In this section we turn to 8 crystals of space group P-3m1, whose refractive index at 589 nm and median optical transition energy were calculated with r2SCAN (shifted to the HSE06 gap) using VASP 6.6.1 and are set out in the table below. Unlike the other columns, the mean atomic mass requires no calculation of this kind, since it is fixed by the formula alone.

```
crystal,refractive index at 589 nm,mean atomic mass (u),median optical transition energy (eV)
LuYN2,2.99,73.0,5.377
Ba3As2S8,2.36,62.9,7.338
ZnCdC2N4,2.09,32.2,8.380
BaHfSb2O8,1.79,57.3,10.144
LaScAl2O6,1.92,33.4,10.920
BaHfAs2O8,1.72,49.5,11.730
BaHfN2O8,1.75,39.3,11.927
BaHfP2O8,1.66,42.1,13.301
```

The refractive index at 589 nm broadly moves against the median optical transition energy, so that crystals whose median optical transition energy is higher tend to have a refractive index at 589 nm that is lower. The tendency does not hold everywhere. Compared with BaHfSb2O8, LaScAl2O6 has the higher median optical transition energy (10.920 eV against 10.144 eV) but a refractive index at 589 nm that is higher, 1.92 against 1.79. Moving down a group of the periodic table, with all else kept the same, the median optical transition energy does not change in one direction: BaHfN2O8 11.927 eV, BaHfP2O8 13.301 eV, BaHfAs2O8 11.730 eV, BaHfSb2O8 10.144 eV. Averaged over the 5 crystals that contain oxygen, the median optical transition energy comes to 11.604 eV, compared with 7.032 eV for the remainder. The highest median optical transition energy in the table belongs to BaHfP2O8 and the lowest to LuYN2, the two values being 13.301 eV and 5.377 eV.